### Crystals of space group Cm that contain phosphorus, calculated lattice parameter b and entropy at 298 K

Below are lattice parameter b and entropy at 298 K of 10 crystals of space group Cm that contain phosphorus, all computed with PBEsol in VASP.

| crystal | b (Å) | entropy at 298 K (J/(K·mol of atoms)) |
|---|---|---|
| B2PN | 2.867 | 7.80 |
| B4P3N | 3.042 | 9.56 |
| Nb2AsP3 | 3.264 | 22.75 |
| NbAsP | 3.307 | 24.68 |
| Al2GaPN2 | 3.356 | 16.64 |
| Al2GaAs2P | 3.963 | 27.66 |
| Ga3SbAsP | 4.056 | 33.15 |
| Al3SbAsP | 4.079 | 27.87 |
| Al2GaSb2P | 4.181 | 31.53 |
| In3SbAsP | 4.354 | 39.12 |

A larger lattice parameter b tends to go with a higher entropy at 298 K. Compare Al2GaPN2 with Nb2AsP3. With 3.356 Å, Al2GaPN2 has the larger lattice parameter b (against 3.264 Å), yet its entropy at 298 K of 16.64 J/(K·mol of atoms) is lower than the 22.75 J/(K·mol of atoms) of Nb2AsP3. Averaged over the 3 crystals that contain nitrogen, the entropy at 298 K is 11.33 J/(K·mol of atoms). Over the remaining crystals it is 29.54 J/(K·mol of atoms). In the series Al3SbAsP 27.87 J/(K·mol of atoms), Ga3SbAsP 33.15 J/(K·mol of atoms), In3SbAsP 39.12 J/(K·mol of atoms), one element moves down its group and the entropy at 298 K rises at each step. Of all entries, In3SbAsP has the highest entropy at 298 K (39.12 J/(K·mol of atoms)) and B2PN the lowest (7.80 J/(K·mol of atoms)).

These calculations do not show whether all of these crystals can be made. Some exist only on paper.